### Crystals of three elements: Young's modulus, elastic constant C12 and elastic constant C44

The table lists the Young's modulus, elastic constant C12 and elastic constant C44 of 9 crystals of three elements. All values were calculated with PET-OMat-S in UPET 0.3.1.

| crystal | structure | Young's modulus (GPa) | C12 (GPa) | C44 (GPa) |
|---|---|---|---|---|
| MnFeTe2 | P-3m1 | 97 | 17.7 | 45 |
| KNbH3 | cubic perovskite | 93 | 26.2 | 36 |
| ZrSiS | P4/nmm | 223 | 77.9 | 88 |
| BaTaO3 | cubic perovskite | 215 | 95.7 | 66 |
| In2Ni3Pd | P-6m2 | 117 | 99.9 | 33 |
| BaNiIr2 | R3m | 94 | 109.1 | 11 |
| TaWB4 | P-6m2 | 504 | 115.9 | 223 |
| Ta2CoW | Heusler | 238 | 149.3 | 95 |
| Hf2VO6 | P-3m1 | 297 | 149.8 | 175 |

As a rule, the Young's modulus is higher where the elastic constant C44 is higher. The rule is not strict. Compare MnFeTe2 and In2Ni3Pd. The elastic constant C44 of MnFeTe2 is higher: 45 GPa against 33 GPa. But its Young's modulus is lower: 97 GPa against 117 GPa.